# A comparison of formation energy, shear modulus, mean nearest-neighbour distance and Debye temperature among crystals that contain gallium

This screening covered 14 crystals that contain gallium. Their formation energy, shear modulus, mean nearest-neighbour distance and Debye temperature were computed with PET-MAD-S 1.6 in UPET and are collected in the table.

\begin{tabular}{lrrrrr}
\hline
crystal & structure & formation energy (eV/atom) & shear modulus (GPa) & mean nearest-neighbour distance (Å) & elastic Debye temperature (K) \\
\hline
AlGaW2B2 & C2/m & -0.256 & 154 & 2.1622 & 530.9 \\
GaB5P6 & P31m & -0.383 & 126 & 2.0001 & 859.2 \\
Al2Ga3InAsN5 & P3 & -0.692 & 86 & 1.9900 & 555.7 \\
Ga2InN3 & P3m1 & -0.415 & 82 & 1.9702 & 506.6 \\
ScAlGa2In4N8 & C2 & -0.619 & 70 & 1.9943 & 478.0 \\
GaIn3N4 & Pm & -0.228 & 64 & 2.0626 & 421.8 \\
Al2Ga2InP5 & R3m & -0.557 & 44 & 2.3790 & 415.2 \\
AlGa7Sb4As4 & Pm & -0.327 & 35 & 2.5188 & 288.7 \\
Al3GaSb3As & R3m & -0.309 & 30 & 2.5690 & 284.3 \\
AlGaTeS2 & P4\_3 & -0.900 & 23 & 2.3436 & 278.5 \\
Mg2GaAgSe2S2 & Pmn2\_1 & -1.083 & 18 & 2.3910 & 252.9 \\
Zn2GaIn3Te8 & C2 & -0.512 & 18 & 2.6903 & 184.9 \\
GaInTl2Se4 & I-42m & -0.687 & 13 & 2.6932 & 150.0 \\
Ga2Pt & antifluorite & -0.627 & 9 & 2.5757 & 121.0 \\
\hline
\end{tabular}

On the whole, the higher the shear modulus, the higher the Debye temperature. The trend has exceptions. AlGaW2B2 has a higher shear modulus than GaB5P6 (154 GPa against 126 GPa), yet its Debye temperature, 530.9 K, is lower than that of GaB5P6, 859.2 K. The shear modulus ranges from 9 GPa for Ga2Pt to 154 GPa for AlGaW2B2.